Computed values for point defects in crystals that contain magnesium: gap between filled and empty levels and maximum atomic spin moment

This table gives 7 point defects in crystals that contain magnesium and their gap between filled and empty levels and maximum atomic spin moment. All values come from DD-RSH-CAM calculations run in the unnamed plane-wave code. Structure relaxation was done earlier, with r2SCAN.

```
crystal    crystal structure                             defect  gap between filled and empty levels (eV)  max. spin moment of an atom (μB)
MgCN2               P6_3/mmc         Sb-doped, cell of 72 atoms                                      2.65                              0.31
Mg2AlAgS4              I-42m         Cu-doped, cell of 40 atoms                                      4.18                              0.88
La2MgGeO6                R-3         In-doped, cell of 40 atoms                                      0.00                              0.13
MgTa2O6             P4_2/mnm         Ru-doped, cell of 36 atoms                                      3.82                              2.04
MgCu2SiS4             Pmn2_1         Sb-doped, cell of 32 atoms                                      1.22                              0.20
Mg6NiO8                Fm-3m  Mg interstitial, cell of 31 atoms                                      3.28                              1.34
MgWO4                   P2/c         Cu-doped, cell of 24 atoms                                      6.09                              0.91
```

- The maximum atomic spin moment and the gap between filled and empty levels tend to rise together. A larger maximum atomic spin moment usually goes with a larger gap between filled and empty levels.
- Compare Ru-doped MgTa2O6 and Cu-doped MgWO4. The maximum atomic spin moment is 2.04 μB for Ru-doped MgTa2O6 and 0.91 μB for Cu-doped MgWO4. The gap between filled and empty levels is 3.82 eV for Ru-doped MgTa2O6 and 6.09 eV for Cu-doped MgWO4. So Ru-doped MgTa2O6 has the larger maximum atomic spin moment but the smaller gap between filled and empty levels.
- The maximum atomic spin moment of the Mg interstitial in Mg6NiO8, 1.34 μB, is larger than the 0.88 μB of Cu-doped Mg2AlAgS4. Even so, the gap between filled and empty levels of the Mg interstitial in Mg6NiO8 is smaller, at 3.28 eV compared with 4.18 eV for Cu-doped Mg2AlAgS4. This is also an exception.
- The maximum atomic spin moment of Ru-doped MgTa2O6 is 2.04 μB. This is the largest value in the table. The maximum atomic spin moment of In-doped La2MgGeO6 is the smallest, at 0.13 μB.
- The table holds 4 crystals that contain oxygen. The mean maximum atomic spin moment is 1.10 μB for these and 0.46 μB for the rest.